## Band gaps of crystals that contain magnesium

We calculated the band gaps of 10 crystals that contain magnesium with WC. The runs were done in Elk 10.4.9. The table shows the results. All structures had been relaxed with PBEsol first. That is a different method from the one used here. The mean atomic mass comes from the formula, not from the calculations.

| crystal | mean atomic mass (u) | band gap (eV) |
|---|---|---|
| MgPd (P4/mmm) | 65.36 | 0.00 |
| MgCdAg2 (Heusler) | 88.11 | 0.00 |
| Mg3ZnSe4 (Cmmm) | 56.77 | 0.39 |
| LiMgBi (half-Heusler) | 80.08 | 0.50 |
| Mg3As2 (P-3m1) | 44.55 | 0.91 |
| Ca2Mg2As2IBr (Pmm2) | 60.68 | 0.97 |
| LiMgSb (half-Heusler) | 51.00 | 1.08 |
| Mg3ZnS4 (Cmmm) | 33.32 | 1.20 |
| MgAl2C2 (P-3m1) | 20.46 | 1.68 |
| KMgP (P4/nmm) | 31.46 | 1.76 |

Crystals with a higher mean atomic mass mostly have a smaller band gap. LiMgBi is an exception. Its mean atomic mass is higher than that of MgPd (80.08 u against 65.36 u). But its band gap is larger: 0.50 eV against 0.00 eV.